GPAW was used with r2SCAN+D3(BJ) for all entries. The table holds electron affinity, minimum direct gap, ionisation energy and mean nearest-neighbour distance. It covers 8 sheets that contain chlorine.

```
crystal	form	electron affinity (eV)	minimum direct gap (eV)	ionisation energy (eV)	mean nearest-neighbour distance (Å)
CaMg2Cl6	2 layers	2.5	6.075	8.49	2.52
Mg3ICl5	single layer	1.7	5.864	7.54	2.55
MgCl2	2 layers	1.7	6.923	8.58	2.50
AlCl3	2 layers	2.1	6.095	8.20	2.32
BiClO	2 layers	4.6	3.671	7.71	2.56
CaCdCl4	single layer	3.6	4.896	8.42	2.66
CdCl2	turned 180°, Cl over Cd	3.9	4.466	8.32	2.64
BeCl2	single layer	1.5	6.955	8.01	2.26
```

The top value of the mean nearest-neighbour distance belongs to CaCdCl4: 2.66 Å. The bottom value belongs to BeCl2: 2.26 Å. The mean nearest-neighbour distance tends to go against the minimum direct gap. Crystals whose minimum direct gap is larger mostly have a mean nearest-neighbour distance that is smaller. Not every pair fits. CaCdCl4 has the larger minimum direct gap, 4.896 eV compared with 3.671 eV for BiClO. Its mean nearest-neighbour distance, 2.66 Å, is larger than the 2.56 Å of BiClO.